With HSE06 in VASP, the transverse speed of sound and density were calculated for 7 crystals that contain copper. The results are listed in the table.

```
crystal,structure,transverse speed of sound (km/s),density (g/cm³)
Al2CuAuSe4,I-4,2.08,5.686
Ga2CuAgSe4,I-4,2.11,5.522
GaCuSe2,I-42d,2.39,5.453
Al2CuAgTe4,I-4,2.03,5.242
AlCuTe2,I-42d,2.23,5.181
AlCuSe2,I-42d,2.52,4.713
CuScO2,R-3m,3.29,4.531
```

When the crystals are compared, a higher transverse speed of sound is usually matched by a lower density. One exception is Ga2CuAgSe4 compared with Al2CuAgTe4: Ga2CuAgSe4 has the higher transverse speed of sound of the two (2.11 km/s against 2.03 km/s), yet its density is higher (5.522 g/cm³ against 5.242 g/cm³).